For 15 crystals of the Cu3Au type, the lattice parameters a were calculated with PBEsol+D3 using GPAW, and the results are gathered in the following table. The column of mean atomic masses stands apart from the rest, as these values follow from the formula rather than from the calculations.

| crystal | a (Å) | mean atomic mass (u) |
|---|---|---|
| NbRu3 | 3.817 | 99 |
| TiPt3 | 3.860 | 158 |
| AlCu3 | 3.591 | 54 |
| Pt3Sn | 3.966 | 176 |
| Ti3Nb | 4.022 | 59 |
| Au3Pd | 4.008 | 174 |
| TiRh3 | 3.775 | 89 |
| Ni3Ge | 3.502 | 62 |
| Ti3Sn | 4.063 | 66 |
| TiAl3 | 3.916 | 32 |
| CoPd3 | 3.770 | 95 |
| NiPt3 | 3.796 | 161 |
| Al3Cu | 3.863 | 36 |
| InAg3 | 4.087 | 110 |
| In3Sb | 4.682 | 117 |

Of all the crystals listed, In3Sb shows the largest lattice parameter a (4.682 Å), while the smallest lattice parameter a belongs to Ni3Ge (3.502 Å). The mean atomic mass offers little guidance as to the lattice parameter a here, since the two show no clear connection across the table.